### Computed density, c-axis phonon-limited resistivity at 300 K and electron–phonon coupling constant for crystals of space group I4/mmm

The table lists 8 crystals of space group I4/mmm with their density, c-axis phonon-limited resistivity at 300 K and electron–phonon coupling constant. All values were calculated with r2SCAN in the unnamed plane-wave code.

```
crystal	density (g/cm³)	c-axis phonon-limited resistivity at 300 K (μΩ cm)	electron–phonon coupling λ
Al3Ru2	6.954	21	0.163
LaCo2Ge2	7.854	12	0.232
AgRu3	11.953	70	1.038
PtRh3	14.832	7	0.422
Ta3Mo2	14.436	13	0.560
Li2PdH2	4.147	144	0.159
Ti2TaW5	15.454	13	0.647
Cu2Pd	10.231	2	0.100
```

At the top of the range in density is Ti2TaW5, with 15.454 g/cm³. At the bottom is Li2PdH2, with 4.147 g/cm³. In general, a larger electron–phonon coupling constant goes with a higher density. Al3Ru2 and Cu2Pd break the tendency. With 0.163, Al3Ru2 has a larger electron–phonon coupling constant than Cu2Pd, which has 0.100. Yet the density of Al3Ru2, 6.954 g/cm³, is lower than that of Cu2Pd, 10.231 g/cm³.